## Crystals of space group I4/mcm: minimum direct gap and density

The table below lists the minimum direct gap and density of 10 crystals of space group I4/mcm, calculated with r2SCAN in VASP 6.6.1. The mean atomic mass needed no calculation beyond the formula.

| crystal | minimum direct gap (eV) | density (g/cm³) | mean atomic mass (u) |
|---|---|---|---|
| KClF4 | 4.05 | 2.5 | 25.09 |
| KSn2Cl5 | 3.36 | 3.4 | 56.72 |
| SrSnO3 | 2.50 | 6.3 | 50.87 |
| CsPbBr3 | 2.18 | 4.8 | 115.96 |
| ZrZnO3 | 1.10 | 5.5 | 40.92 |
| InTlTe2 | 1.09 | 7.0 | 143.60 |
| InAgI2 | 1.05 | 5.8 | 119.12 |
| AlTlTe2 | 0.97 | 6.3 | 121.64 |
| GaTlTe2 | 0.88 | 6.9 | 132.33 |
| CdPbS2 | 0.37 | 7.0 | 95.93 |

The density and the minimum direct gap mostly moved in opposite directions: where the density was higher, the minimum direct gap was usually smaller. The trend did not hold for SrSnO3 and ZrZnO3: SrSnO3 had the higher density (6.3 g/cm³, against 5.5 g/cm³ for ZrZnO3), but its minimum direct gap, 2.50 eV, was larger than that of ZrZnO3, 1.10 eV.